# Results of a calculation of elastic constant C33, elastic constant C12 and Young's modulus for crystals of three elements

Collected here are the elastic constant C33, elastic constant C12 and Young's modulus of 11 crystals of three elements. None of the values is taken from experiment, since each was obtained in a SevenNet-l3i5 calculation with SevenNet.

| crystal | structure | C33 (GPa) | C12 (GPa) | Young's modulus (GPa) |
|---|---|---|---|---|
| CsRbBr2 | P4/mmm | 29.8 | 6 | 15.5 |
| Ge4Sn5C | R3m | 102.1 | 46 | 48.6 |
| ZnCuO2 | P-4m2 | 130.9 | 101 | 52.8 |
| Cu3AuO2 | R-3m | 86.7 | 106 | 8.4 |
| NiPt2Sn | P4/mmm | 260.6 | 152 | 138.9 |
| Zr4TiO10 | R-3m | 310.1 | 165 | 228.8 |
| Pd4Si3Ge | R3 | 181.2 | 167 | 39.2 |
| HfNbN2 | P-6m2 | 446.2 | 169 | 333.7 |
| Fe6CoPt | P4/mmm | 275.7 | 181 | 160.7 |
| ZrNbN2 | P-6 | 514.6 | 244 | 278.4 |
| NiIrGe | P4/nmm | 403.6 | 245 | 102.2 |

A general tendency emerges from the data, in that a higher elastic constant C33 is usually found in crystals with a higher elastic constant C12. An exception to the trend appears when Cu3AuO2 is compared with Ge4Sn5C. The elastic constant C12 of Cu3AuO2, 106 GPa, is higher than that of Ge4Sn5C, 46 GPa, and still its elastic constant C33 is lower, 86.7 GPa against 102.1 GPa.

The elastic constant C12 spans a range from 6 GPa for CsRbBr2 up to 245 GPa for NiIrGe. Pd4Si3Ge and HfNbN2 have nearly the same elastic constant C12, 167 GPa and 169 GPa, but clearly different values of elastic constant C33, namely 181.2 GPa and 446.2 GPa.